A table of crystals of space group Immm that contain nitrogen with their density and mean nearest-neighbour distance

For this exercise, the density and mean nearest-neighbour distance of 16 crystals of space group Immm that contain nitrogen were calculated with MACE-MPA-0, using MACE 0.3.16, and collected in the table below. Only the mean atomic mass was independent of the calculations, being fixed by the formula of each crystal.

| crystal | density (g/cm³) | mean nearest-neighbour distance (Å) | mean atomic mass (u) |
|---|---|---|---|
| Lu2In3N5 | 9.78 | 2.34 | 76.4 |
| Sc4AlN5 | 4.20 | 2.19 | 27.7 |
| Sc2BiN3 | 6.99 | 2.23 | 56.8 |
| LuIn2N3 | 9.53 | 2.34 | 74.4 |
| Nb3CN2 | 7.88 | 2.18 | 53.1 |
| ZrNb2N3 | 7.69 | 2.22 | 53.2 |
| GaIn2N3 | 7.91 | 2.23 | 56.9 |
| Hf3V2N5 | 10.87 | 2.16 | 70.7 |
| ZrTi4N5 | 5.76 | 2.13 | 35.3 |
| Hf2CrN3 | 11.58 | 2.16 | 75.2 |
| Lu2Al3N5 | 7.90 | 2.11 | 50.1 |
| HfTi4N5 | 7.26 | 2.13 | 44.0 |
| Ti3CN2 | 5.25 | 2.12 | 30.6 |
| ZrRu2N3 | 8.80 | 2.13 | 55.9 |
| Hf2SN2 | 8.23 | 2.22 | 83.4 |
| Zr2HfN3 | 9.26 | 2.27 | 67.2 |

When the crystals were compared by mean atomic mass and by density, a higher mean atomic mass was mostly matched by a higher density. For Sc2BiN3 compared with Lu2Al3N5, the tendency was reversed. The mean atomic mass was 56.8 u against 50.1 u, while the density was 6.99 g/cm³ against 7.90 g/cm³, so Sc2BiN3 had the higher mean atomic mass and still the lower density. Despite having the heavier atoms, Sc2BiN3 was the less dense crystal. Its volume per atom was 13.5 Å³, while that of Lu2Al3N5 was 10.5 Å³. Density is the mean atomic mass divided by the volume per atom, and here the volume ratio exceeded the mass ratio. Taking only the 3 crystals that contain titanium, we obtained a mean density of 6.09 g/cm³, compared with 8.51 g/cm³ for all others. In this set, the density ranged from 4.20 g/cm³ for Sc4AlN5 to 11.58 g/cm³ for Hf2CrN3.